In the following table, 15 crystals that contain zinc are compared by their volume per atom, formation energy and density. These values come from calculations with PET-MAD-S 1.6+D3(BJ) in UPET 0.3.1. The column with the mean atomic mass follows from the formula alone and is not a calculated result.

| crystal | volume per atom (Å³) | mean atomic mass (u) | formation energy (eV/atom) | density (g/cm³) |
|---|---|---|---|---|
| SrZnH2F2 (Cmmm) | 14.43 | 32.17 | -1.70 | 3.702 |
| ZnGeN2 (R3m) | 11.39 | 41.51 | -0.23 | 6.051 |
| BaZn2F6 (P-3m1) | 13.56 | 42.45 | -2.99 | 5.198 |
| ZnCdSiS4 (Imma) | 19.10 | 47.73 | -0.73 | 4.150 |
| Zn2BrCl3 (P3m1) | 21.89 | 52.84 | -1.33 | 4.008 |
| ZnSnN2 (P3m1) | 13.41 | 53.03 | -0.07 | 6.564 |
| Zn3CdBr2Cl6 (P3m1) | 22.84 | 56.75 | -1.33 | 4.127 |
| ZnCd3S4 (P-43m) | 23.39 | 66.36 | -0.90 | 4.710 |
| Ba7SrZn4S12 (Pm) | 25.91 | 70.63 | -2.08 | 4.527 |
| Zn5PbSe3S3 (Cm) | 22.89 | 72.27 | -0.81 | 5.243 |
| ZnSnAsP (Cc) | 23.53 | 72.50 | -0.27 | 5.117 |
| Zn3HgSe2S2 (Pmm2) | 22.29 | 77.35 | -0.76 | 5.761 |
| ZnHgS2 (P-4m2) | 22.26 | 82.52 | -0.65 | 6.157 |
| ZnCdHg8S10 (C222) | 24.90 | 105.16 | -0.40 | 7.014 |
| ZnCd2Te3 (C2) | 32.16 | 112.17 | -0.55 | 5.791 |

The density ranges from 3.702 g/cm³ for SrZnH2F2 up to 7.014 g/cm³ for ZnCdHg8S10. Crystals with a higher formation energy mostly have a higher density as well, although this is a tendency and not a strict rule. ZnCdSiS4 and BaZn2F6 go against this tendency. ZnCdSiS4 has the higher formation energy of the two (-0.73 eV/atom against -2.99 eV/atom), but its density (4.150 g/cm³) is lower than that of BaZn2F6 (5.198 g/cm³). ZnSnAsP and Zn3HgSe2S2 also go against the tendency. Although ZnSnAsP has a higher formation energy than Zn3HgSe2S2, at -0.27 eV/atom versus -0.76 eV/atom, the density of ZnSnAsP is lower, with 5.117 g/cm³ against 5.761 g/cm³ for Zn3HgSe2S2.